### Crystals that contain oxygen: band gaps

The table below gives the band gaps of 17 crystals that contain oxygen, which I calculated with LDA in FLEUR MaX-R8.1. All structures used here had first been relaxed with PBE. The mean atomic mass column comes from the formula alone, not from the calculations.

| crystal | structure | mean atomic mass (u) | band gap (eV) |
|---|---|---|---|
| Al2O3 | R-3c | 20.39 | 5.79 |
| SiGeO4 | P-42_1m | 27.45 | 2.57 |
| MgFeO2 | R-3m | 28.04 | 0.00 |
| Mg3Zn5O8 | Amm2 | 32.99 | 1.61 |
| CoO | rock salt | 37.47 | 0.00 |
| V4Mn3PbO12 | Im-3 | 38.39 | 0.00 |
| HfSiO4 | I4_1/a | 45.10 | 4.71 |
| TaVO4 | Cmmm | 49.31 | 0.00 |
| BaCaSn2O6 | P4/mmm | 51.08 | 0.69 |
| GaInCdO4 | Imma | 51.56 | 0.93 |
| Zr2CO | R-3m | 52.61 | 0.00 |
| ZrHfO4 | Pmmn | 55.62 | 4.09 |
| Ca2TeO | R-3m | 55.94 | 0.51 |
| WO3 | Im-3 | 57.96 | 0.52 |
| TaInSn2O6 | P4/mmm | 62.92 | 1.50 |
| SnPbO3 | P4mm | 74.78 | 0.71 |
| Pb2TeO | R-3m | 139.50 | 0.00 |

Although the mean atomic mass of ZrHfO4 (55.62 u) is close to that of Ca2TeO (55.94 u), their values of band gap, 4.09 eV and 0.51 eV, are well separated. The mean atomic mass and the band gap do not follow each other in any clear way here.